Using PBEsol in Quantum ESPRESSO 7.5, we calculate the Debye temperature, band gap and elastic constant C12 for each of 12 crystals that contain gallium. The table shows the values.

```
crystal      structure  elastic Debye temperature (K)  band gap (eV)  C12 (GPa)
AlGa2AsP2        I-4m2                          411.4            1.3      30.71
Ga3InSb4         P-43m                          228.9            0.0      36.42
Al5GaN6             R3                          838.5            3.7     137.08
Ga2In4As3P3       P3m1                          284.3            0.0      42.76
CaGaGeH           P3m1                          397.0            0.3      42.34
Sc3Al3Ga2Ni      P-62m                          535.6            0.0      51.41
GaIn3N4          P-43m                          412.4            0.0     122.24
AlGa2As2N        I-4m2                          382.8            0.0      45.54
Sc2AlGaN4          R3m                          816.4            0.7     129.19
GaIn2P3           P3m1                          326.2            0.5      45.54
Ga2InSbAs2       I-4m2                          268.3            0.0      24.23
GaIn2As3         I-4m2                          260.0            0.0      27.14
```

We see elastic constant C12 and Debye temperature move together in most rows: a crystal with a higher elastic constant C12 usually has a higher Debye temperature. The tendency does not hold for Ga2In4As3P3 and AlGa2AsP2. Although Ga2In4As3P3 has the higher elastic constant C12 of the two, 42.76 GPa against 30.71 GPa, its Debye temperature of 284.3 K is lower than the 411.4 K of AlGa2AsP2. We split the table into the 4 crystals that contain nitrogen and the others. The mean elastic constant C12 is 108.51 GPa for the first group and 37.57 GPa for the second.